**Computed mean nearest-neighbour distance and band gap of crystals that contain tin**

Calculations with PBEsol in Quantum ESPRESSO 7.5 provided the mean nearest-neighbour distance and band gap of the 12 crystals that contain tin collected in the following table.

```
crystal            structure  mean nearest-neighbour distance (Å)  band gap (eV)
Sn2TeS                  R-3m                                 2.95          0.000
GeSn               NiAs type                                 2.88          0.000
CdSnSb2                 P3m1                                 2.78          0.000
CdSnS2                  R-3m                                 2.76          0.151
CuPdSn2                 P3m1                                 2.64          0.000
Cu2SnTe3                Imm2                                 2.59          0.000
FeSn                   P2_13                                 2.58          0.000
LiSnS3                  P4mm                                 2.48          0.000
Si7Ge4Sn                  Cm                                 2.40          0.148
GeSnO3      cubic perovskite                                 2.17          1.736
SrTiSnPbO6              Pmmm                                 2.13          2.712
SiGeSn2O8                 C2                                 1.74          2.654
```

In general, the mean nearest-neighbour distance tends to be smaller where the band gap is larger. One deviation concerns CdSnS2 and LiSnS3. The band gap is larger for CdSnS2, at 0.151 eV against 0.000 eV, but the mean nearest-neighbour distance of CdSnS2, 2.76 Å, is larger than that of LiSnS3, 2.48 Å. Among the crystals in the table, Sn2TeS has the largest mean nearest-neighbour distance, at 2.95 Å, and SiGeSn2O8 has the smallest mean nearest-neighbour distance, at 1.74 Å.